### Table of minimum direct gap and mean nearest-neighbour distance for films with (10-10) faces

Calculated minimum direct gap and mean nearest-neighbour distance for 12 films with (10-10) faces. Method: PBEsol. Code: VASP 6.6.1.

| crystal | crystal structure | film | minimum direct gap (eV) | mean nearest-neighbour distance (Å) |
|---|---|---|---|---|
| ZnSe(10-10) | P6_3mc | 3.5 Å | 2.1 | 2.3640 |
| Ga2InN3(10-10) | – | 8 Å, In at the surface | 0.3 | 1.9421 |
| GaSb(10-10) | – | 11 Å, Sb at the surface | 0.6 | 2.6187 |
| Sc2GaN3(10-10) | P-3m1 | 8.1 Å | 0.9 | 2.0181 |
| ZnO(10-10) | – | 8 Å, O at the surface | 1.0 | 1.9032 |
| Al2InN3(10-10) | – | 8 Å, In at the surface | 0.5 | 1.9001 |
| ZnTe(10-10) | P6_3mc | 3.7 Å | 1.9 | 2.5589 |
| AlN(10-10) | wurtzite | 10.8 Å | 2.8 | 1.8403 |
| BeO(10-10) | wurtzite | 4.7 Å | 5.5 | 1.5147 |
| Li2HfF6(10-10) | P-31m | 12.9 Å | 7.6 | 1.9665 |
| Li2ZrF6(10-10) | P-31m | 4.3 Å | 6.8 | 1.9392 |
| AlP(10-10) | wurtzite | 16.7 Å | 1.8 | 2.3402 |

The mean nearest-neighbour distance of GaSb(10-10) is the largest here, 2.6187 Å. That of BeO(10-10) is the smallest, 1.5147 Å. In this table, mean nearest-neighbour distance does not track minimum direct gap in any visible way.